Below are calculated volume per atom, density and density of states near the Fermi level for 13 crystals that contain mercury. The method throughout is PBE+D3(BJ), and the code is GPAW 26.7.0. Unlike the other columns, the mean atomic mass is simply worked out from the formula.

\begin{tabular}{lrrrr}
\hline
crystal & volume per atom (Å³) & mean atomic mass (u) & density (g/cm³) & DOS within 0.2 eV of the Fermi level (states/eV per atom) \\
\hline
LiHgB2C2 (P-3m1) & 10.23 & 42.2 & 6.847 & 0.2 \\
Hg2AsI (R3m) & 34.01 & 150.8 & 7.360 & 0.1 \\
LuHg (CsCl type) & 23.53 & 187.8 & 13.253 & 0.7 \\
Zn2HgAsP (P4mm) & 20.84 & 87.4 & 6.968 & 0.3 \\
CuHgBr2 (P-4m2) & 25.84 & 106.0 & 6.811 & 0.6 \\
HgSnSe3 (P3m1) & 25.12 & 111.2 & 7.353 & 0.5 \\
CdHgAsCl (P3m1) & 29.94 & 105.8 & 5.871 & 0.2 \\
Hg2PI (P3m1) & 31.98 & 139.8 & 7.256 & 0.1 \\
CuHgI4 (P-4m2) & 35.74 & 128.6 & 5.976 & 0.7 \\
CaHg2Sb2 (I4/mmm) & 28.36 & 137.0 & 8.018 & 0.5 \\
Li3Hg (Fm-3m) & 16.12 & 55.4 & 5.704 & 0.4 \\
HgSiSeC (R3m) & 20.03 & 79.9 & 6.624 & 0.3 \\
CaHg2As2 (I4/mmm) & 24.91 & 118.2 & 7.882 & 0.5 \\
\hline
\end{tabular}

Crystals with a larger volume per atom tend to have a higher mean atomic mass as well, though this is a tendency and not a strict rule. An exception to watch for is CdHgAsCl. Its volume per atom of 29.94 Å³ is above the 23.53 Å³ of LuHg, and still its mean atomic mass (105.8 u) is lower than that of LuHg (187.8 u). Split the table in two: the 3 crystals that contain iodine average 33.91 Å³ in volume per atom, and the rest average 22.49 Å³. No crystal in the table has a volume per atom above that of CuHgI4 (35.74 Å³) or below that of LiHgB2C2 (10.23 Å³).